# Density, mean nearest-neighbour distance and lattice parameter c for crystals of space group R-3c

The following density, mean nearest-neighbour distance and lattice parameter c of 7 crystals of space group R-3c come from calculations I ran in CP2K with revPBE+D3(BJ).

\begin{tabular}{lrrr}
\hline
crystal & density (g/cm³) & mean nearest-neighbour distance (Å) & c (Å) \\
\hline
AlF3 & 3.16 & 1.8150 & 12.57 \\
Ga2S3 & 4.39 & 2.3710 & 16.46 \\
Al2O3 & 4.01 & 1.8529 & 12.96 \\
LiS3N & 2.46 & 1.8416 & 16.45 \\
Ga2O3 & 6.24 & 1.9469 & 13.54 \\
In2S3 & 4.94 & 2.5463 & 17.41 \\
GaF3 & 4.35 & 1.9301 & 13.38 \\
\hline
\end{tabular}

Crystals with a larger mean nearest-neighbour distance mostly have a higher density as well. Ga2S3 and Ga2O3 go against this: Ga2S3 has the larger mean nearest-neighbour distance of the two (2.3710 Å against 1.9469 Å), yet its density is lower (4.39 g/cm³ against 6.24 g/cm³). Mean density: 4.99 g/cm³ for the 3 crystals that contain gallium, 3.64 g/cm³ for the rest. At the top end of density is Ga2O3 with 6.24 g/cm³. At the bottom end is LiS3N with 2.46 g/cm³.